The table below lists the effective electron mass and effective hole mass of 14 crystals that contain aluminium, calculated with PBE in CP2K. All structures used here had first been relaxed with PBEsol. The mean atomic mass follows from the formula, so it is not a calculated result.

```
crystal               electron mass (mₑ)  mean atomic mass (u)  hole mass (mₑ)
AlGaInAs3 (Imm2)                   0.040                 72.72             0.1
AlGa4As5 (R3m)                     0.040                 68.05             0.1
AlGaInP3 (Imm2)                    0.160                 50.74             0.2
AlGaInN3 (Imm2)                    0.155                 42.26             0.4
AlGaBN3 (P3m1)                     0.410                 24.92             0.6
Al4GaInN6 (P3m1)                   0.304                 31.38             0.8
YAl2Ga4InN8 (Pm)                   0.195                 40.54             0.9
ScAlGaInS6 (R3)                    0.404                 44.88             0.9
Al3BiO6 (Pm)                       0.696                 38.59             1.0
AlB4N5 (R3m)                       0.515                 14.03             1.0
LaYScAlO6 (I-4)                    0.732                 39.57             1.1
AlCuBrN (I2_12_12_1)               0.287                 46.11             1.2
ScAlO3 (R3)                        2.773                 23.99             1.2
ScAl2GaO6 (I-42m)                  0.720                 26.46             1.4
```

Taken as a whole, the table shows a tendency for the effective electron mass to be larger in crystals whose effective hole mass is larger. For AlCuBrN (effective hole mass 1.2 mₑ, effective electron mass 0.287 mₑ) and AlGaBN3 (effective hole mass 0.6 mₑ, effective electron mass 0.410 mₑ), the tendency fails: the larger effective hole mass belongs to AlCuBrN, yet its effective electron mass is smaller. The series AlGaInN3 0.4 mₑ, AlGaInP3 0.2 mₑ, AlGaInAs3 0.1 mₑ replaces one element by the next heavier one in its group, and the effective hole mass decreases each time. Among the 4 crystals that contain oxygen, the effective hole mass averages 1.2 mₑ, while the others average 0.6 mₑ. Some of the crystals here exist only on paper, and calculations of this kind cannot show whether all of them can be made.